The table below lists the minimum direct gaps of 18 crystals of space group I-4, calculated with r2SCAN+rVV10 in VASP. Before these calculations, all structures had already been relaxed with PBEsol. The mean atomic mass was not a result of the calculations. It follows from the formula.

\begin{tabular}{lrr}
\hline
crystal & mean atomic mass (u) & minimum direct gap (eV) \\
\hline
AlGaCu2S4 & 44.00 & 1.61 \\
Hf5SiN8 & 73.76 & 2.18 \\
KAuRe2O8 & 61.37 & 1.63 \\
AlInCu2Te4 & 97.41 & 1.00 \\
CaIn2Te4 & 111.45 & 1.68 \\
ZrSnS4 & 56.36 & 1.90 \\
In2CdTe4 & 121.78 & 1.27 \\
Ga2CdTe4 & 108.89 & 1.61 \\
YGaCu2S4 & 51.75 & 1.67 \\
HfSnTe4 & 134.60 & 0.73 \\
BaSrTiSnO6 & 48.75 & 3.61 \\
ZrSnTe4 & 120.06 & 0.74 \\
Tl2CdTe4 & 147.37 & 0.18 \\
BaTiSnPbO6 & 60.71 & 3.46 \\
GaInCu2S4 & 54.98 & 0.76 \\
SiGe5N8 & 35.95 & 2.61 \\
BaCaTiSnO6 & 44.00 & 3.46 \\
ZnIn2Te4 & 115.06 & 1.35 \\
\hline
\end{tabular}

- The largest minimum direct gap in the table was found for BaSrTiSnO6, at 3.61 eV. The smallest minimum direct gap was that of Tl2CdTe4, at 0.18 eV.
- In most cases, the crystals with the larger minimum direct gap showed the lower mean atomic mass.
- An exception to this was found in CaIn2Te4 compared with GaInCu2S4: 1.68 eV against 0.76 eV for the minimum direct gap, which is larger for CaIn2Te4, but 111.45 u against 54.98 u for the mean atomic mass, which is higher for CaIn2Te4.
- Hf5SiN8 and AlGaCu2S4 also went against the trend: Hf5SiN8 had the larger minimum direct gap (2.18 eV against 1.61 eV), yet its mean atomic mass was higher than that of AlGaCu2S4 (73.76 u against 44.00 u).
- Although their minimum direct gaps were close, 1.63 eV for KAuRe2O8 and 1.61 eV for Ga2CdTe4, the mean atomic mass differed clearly: 61.37 u against 108.89 u.